For 14 crystals that contain yttrium, I calculated the effective electron mass and band gap with revPBE as implemented in SIESTA. The results are collected in the following table. Prior to these calculations, the crystal structures were relaxed with PBEsol. The mean atomic mass in the table is not a result of the calculations but follows directly from the chemical formula.

```
crystal       structure  mean atomic mass (u)  electron mass (mₑ)  band gap (eV)
Y2SiGeO7             Cm                 35.50               0.498           4.74
LaYAl2O6            R32                 37.78               1.329           4.65
YTaO4              P2_1                 55.64               1.380           3.15
Lu2YAlO6           I4/m                 56.18               0.372           3.09
LaYSc2O6         P4/mmm                 41.37               0.621           2.63
La2YH6F3           R-3m                 35.81               0.447           2.20
LaY2H6F3           R-3m                 31.65               0.312           1.83
YGa4InN6             Cm                 47.22               0.153           1.42
YSc4In3N8            Pm                 45.33               0.400           1.21
NaYGe2O6         P4/mmm                 35.31               0.211           0.96
Y2Sc2GaN5            Cm                 40.75               0.329           0.71
YSc3InN5           Cmcm                 40.86               0.302           0.41
YSc3InN5           Cmmm                 40.86               0.302           0.36
Rb2LuYMg8Sb8       C2/m                 80.17               0.257           0.31
```

There is a general tendency for the band gap to be larger when the effective electron mass is larger. This does not hold for YSc3InN5 (Cmcm) and YGa4InN6. Although the effective electron mass of YSc3InN5 (Cmcm) is larger (0.302 mₑ compared with 0.153 mₑ), its band gap of 0.41 eV is smaller than the 1.42 eV of YGa4InN6. I find a mean band gap of 3.20 eV for the 6 crystals that contain oxygen, and 1.06 eV for the rest.

With revPBE, calculated band gaps usually come out smaller than experiment.